My calculations with r2SCAN+D3(BJ) in GPAW 26.7.0 gave the band gap, ionisation energy and electron affinity of the 6 films with (010) faces shown in the table. The crystal structures used here had already been relaxed with PBE.

```
crystal        crystal structure                    film  band gap (eV)  ionisation energy (eV)  electron affinity (eV)
CaF2(010)                      –   8 Å, F at the surface            6.4                     8.4                    1.98
Ca2BrF3(010)                   –  8 Å, Br at the surface            2.8                     6.3                    3.45
Cd4Te3Se(010)                 Cm                  11.5 Å            1.7                     5.7                    4.01
AlGaTlP3(010)               Imm2                   8.0 Å            1.4                     5.4                    4.01
Ga2Se3(010)                   Cc                   6.0 Å            1.8                     5.9                    4.11
AlGa2As3(010)               Imm2                  18.3 Å            1.3                     5.4                    4.12
```

Of all the crystals in the table, CaF2(010) has the largest band gap (6.4 eV) and AlGa2As3(010) the smallest (1.3 eV). There is a rough trend in the table. The crystals with a higher ionisation energy usually also have a larger band gap.